All values in this table were calculated with r2SCAN, using the unnamed code. It covers the mean nearest-neighbour distance and work function of 15 films that contain oxygen.

| crystal | crystal structure | film | mean nearest-neighbour distance (Å) | work function (eV) |
|---|---|---|---|---|
| RuO3(11-20) | P6_322 | 9.4 Å | 1.807 | 6.79 |
| RuO2(001) | rutile | 10.8 Å | 1.898 | 4.38 |
| AlAgO2(10-10) | R-3m | 4.2 Å | 1.907 | 5.56 |
| NbWO4(100) | Cmmm | 3.5 Å | 1.942 | 5.99 |
| TiNbO4(010) | Cmmm | 13.5 Å | 1.943 | 4.29 |
| TiNb3O8(010) | Cmmm | 10.4 Å | 1.945 | 3.96 |
| WO2(110) | P4_2/mnm | 3.5 Å | 1.958 | 5.74 |
| YWO4(010) | Cmmm | 6.9 Å | 2.003 | 3.78 |
| Nb4O5(001) | P4_2/nmc | 9.6 Å | 2.054 | 4.19 |
| NaMoO2(11-20) | R-3m | 7.1 Å | 2.104 | 2.45 |
| Ba2IrO4(100) | I4/mmm | 4.0 Å | 2.161 | 2.61 |
| Ba6Pd5Pb4O15(100) | – | 10 Å, Pb at the surface | 2.187 | 4.10 |
| Y2BiO2(100) | I4/mmm | 3.9 Å | 2.360 | 4.74 |
| Sr8Pb4As6O3(100) | – | 7 Å, Pb at the surface | 2.701 | 3.34 |
| Sr8Ca4As6O3(100) | – | 7 Å, Ca at the surface | 2.720 | 3.07 |

The work function was largest for RuO3(11-20) (6.79 eV) and smallest for NaMoO2(11-20) (2.45 eV). In most cases, the crystals with the larger work function showed the smaller mean nearest-neighbour distance. Against the tendency, Y2BiO2(100) shows a larger work function than TiNb3O8(010) (4.74 eV vs. 3.96 eV), while its mean nearest-neighbour distance is larger (2.360 Å vs. 1.945 Å).